The following table contains calculated values: the maximum atomic spin moment and change in volume per atom of 8 point defects in crystals that contain chlorine, obtained with r2SCAN+D3(BJ) in VASP 6.6.1.

```
crystal   crystal structure                     defect  max. spin moment of an atom (μB)  change in volume (%)
TiCl3                   R-3                     25% Sn                               0.9                 12.40
AlClO                  Pmmn  P-doped, cell of 24 atoms                               0.3                  5.73
MgZnCl4               P-4m2                   12.5% Se                               0.5                  2.79
BeCl2                  Ibam                      5% Se                               0.5                  0.89
SbI3Cl8                 P-1                   16.7% Se                               0.2                  0.63
ScCl3                   R-3                   12.5% Zr                               0.6                  0.31
ZnCd2Cl6              P-3m1                     25% Ga                               0.4                 -0.72
CuBiSCl2               Cmcm                     25% Zr                               0.6                 -2.06
```

The maximum atomic spin moment is largest for TiCl3 with 25% Sn, at 0.9 μB, and smallest for SbI3Cl8 with 16.7% Se, at 0.2 μB. In this table, the change in volume per atom and the maximum atomic spin moment show no clear relation.